# A comparison of formation energy, density and mean nearest-neighbour distance across crystals of space group P3m1

Using r2SCAN in VASP 6.6.1, I worked out the formation energy, density and mean nearest-neighbour distance for 7 crystals of space group P3m1, and these calculated values make up the table below. The mean atomic mass is fixed by the formula, so it is not one of the calculated results.

| crystal | formation energy (eV/atom) | mean atomic mass (u) | density (g/cm³) | mean nearest-neighbour distance (Å) |
|---|---|---|---|---|
| Si5Ge11 | 0.03 | 59 | 4.5 | 2.4129 |
| ZnSnPbSe3 | -0.49 | 105 | 5.4 | 2.6540 |
| Zn2TeSe | -0.67 | 84 | 5.5 | 2.5051 |
| SiGe4Sn8Pb3 | 0.15 | 118 | 6.1 | 2.6559 |
| NbVB | -0.25 | 52 | 6.5 | 2.1615 |
| GeSn2Pb4C | 0.61 | 144 | 7.5 | 2.5890 |
| Ni2Ru5Si2Ge2 | -0.21 | 75 | 9.2 | 2.4547 |

Broadly speaking, the mean atomic mass and the mean nearest-neighbour distance rise together, though there are some exceptions. One exception concerns GeSn2Pb4C and ZnSnPbSe3. The mean atomic mass is higher for GeSn2Pb4C (144 u) than for ZnSnPbSe3 (105 u), while the mean nearest-neighbour distance of GeSn2Pb4C, at 2.5890 Å, is smaller than that of ZnSnPbSe3, at 2.6540 Å. Of the crystals in the table, SiGe4Sn8Pb3 has the largest mean nearest-neighbour distance (2.6559 Å) and NbVB has the smallest mean nearest-neighbour distance (2.1615 Å).